The band gap, electron affinity and mean nearest-neighbour distance in the following table are calculated values. They were obtained with PBEsol in VASP for 14 films that contain indium.

```
crystal	crystal structure	film	band gap (eV)	electron affinity (eV)	mean nearest-neighbour distance (Å)
AlGaInN3(010)	Cm	14.7 Å	1.24	4.05	1.9221
AlIn2N3(110)	–	11 Å, Al at the surface	0.32	4.97	2.0081
InN(110)	zinc blende	10.6 Å	0.43	4.86	2.1198
ScAlIn2N4(110)	–	9 Å, Al at the surface	0.18	4.17	2.1586
In2AsN(110)	–	9 Å, N at the surface	0.17	4.70	2.2922
GaInP2(100)	Pmn2_1	10.0 Å	1.01	4.25	2.3867
Ga2InAs2P(11-20)	P3m1	6.1 Å	0.35	4.79	2.4257
AlInSbP(11-20)	P3m1	4.2 Å	1.69	3.74	2.4335
AlIn4P5(11-20)	R3m	6.1 Å	0.57	4.76	2.4709
AlIn2As3(100)	Imm2	6.3 Å	0.37	4.71	2.5186
In3AsP2(11-20)	P3m1	6.3 Å	0.48	4.63	2.5473
Al4InSb4P(100)	I-4	9.6 Å	0.66	4.30	2.5865
In5Sb3As2(11-20)	R3m	4.5 Å	1.19	3.73	2.6901
In5BiSb4(100)	Imm2	9.3 Å	0.61	3.87	2.8239
```

If you compare the band gap and the electron affinity column, you will see that a larger band gap mostly goes with a smaller electron affinity. One exception is AlIn4P5(11-20), whose band gap of 0.57 eV is larger than the 0.18 eV of ScAlIn2N4(110), whilst its electron affinity, 4.76 eV, is larger than 4.17 eV. A further exception appears when InN(110) is compared with In2AsN(110). The band gap of InN(110) is larger, at 0.43 eV versus 0.17 eV, while the electron affinity of InN(110) is larger, at 4.86 eV versus 4.70 eV.